### Calculated maximum atomic spin moment and volume per atom of crystals of space group Cmmm

We look at 13 crystals of space group Cmmm. The table gives their maximum atomic spin moment and volume per atom. The values were calculated in GPAW with PBEsol.

| crystal | max. spin moment of an atom (μB) | volume per atom (Å³) |
|---|---|---|
| Fe2Ni2O | 2.903 | 10.58 |
| HfTi2VO8 | 0.860 | 10.76 |
| GaFeCo2 | 2.746 | 11.40 |
| VWSe4 | 0.348 | 20.31 |
| VFe | 1.502 | 11.61 |
| Fe7Co | 2.421 | 11.00 |
| FeMo | 2.033 | 13.20 |
| Mn3Cd2Re3Ge4 | 2.681 | 16.84 |
| Mn3Zn2Au | 3.173 | 13.84 |
| CrPt5 | 2.331 | 14.62 |
| ZnCoF4 | 2.617 | 11.55 |
| MgFeF4 | 3.572 | 11.55 |
| CoRu7 | 1.704 | 13.50 |

Sort the crystals by maximum atomic spin moment. The volume per atom then rises and falls without a clear trend. On average, the maximum atomic spin moment is 0.903 μB for the crystals that contain vanadium, of which there are 3. It is 2.618 μB for the rest.